Computed Young's modulus, minimum optical phonon frequency and bulk modulus of crystals of space group R3m

I calculated Young's modulus, minimum optical phonon frequency and bulk modulus for 16 crystals of space group R3m with PET-MAD-S 1.6, using UPET. The results are collected in the table below.

\begin{tabular}{lrrr}
\hline
crystal & Young's modulus (GPa) & min. optical phonon at Γ (cm⁻¹) & bulk modulus (GPa) \\
\hline
Mg3Cd4Te6Se & 33.34 & 16 & 37.75 \\
Y2ClF & 67.69 & 72 & 53.12 \\
BeCd4Te5 & 37.15 & 19 & 40.28 \\
TaNb3VN5 & 233.38 & 52 & 249.62 \\
AlAuN2 & 125.11 & 108 & 160.62 \\
Hf2Nb2C3N & 399.77 & 89 & 249.11 \\
Cd2SnPb2Te5 & 45.19 & 27 & 42.38 \\
Zn5TeSe2S2 & 77.81 & 37 & 62.23 \\
Al7InP8 & 111.69 & 41 & 77.69 \\
Mg4CdS5 & 51.95 & 40 & 58.32 \\
Ge4Te3SeS4 & 32.83 & 49 & 33.58 \\
CuPb4Se4S4 & 40.01 & 24 & 41.16 \\
Al3Ga2SbAs4 & 95.42 & 45 & 63.62 \\
VWPC & 275.90 & 211 & 244.35 \\
Si5Sn3 & 88.92 & 47 & 64.06 \\
GePb5C4 & 79.45 & 24 & 67.54 \\
\hline
\end{tabular}

The highest bulk modulus in the table belongs to TaNb3VN5 (249.62 GPa), the lowest to Ge4Te3SeS4 (33.58 GPa). The Young's modulus and the bulk modulus tend to rise together: a higher Young's modulus usually comes with a higher bulk modulus.

Al3Ga2SbAs4 and GePb5C4 are an exception. Al3Ga2SbAs4 has the higher Young's modulus (95.42 GPa against 79.45 GPa). Yet its bulk modulus is lower, at 63.62 GPa against 67.54 GPa. For the 3 crystals that contain nitrogen, the bulk modulus averages 219.78 GPa. For all other crystals in the table it averages 68.16 GPa.

I note that calculations like these cannot tell which of the crystals can be made. Some of them exist only on paper.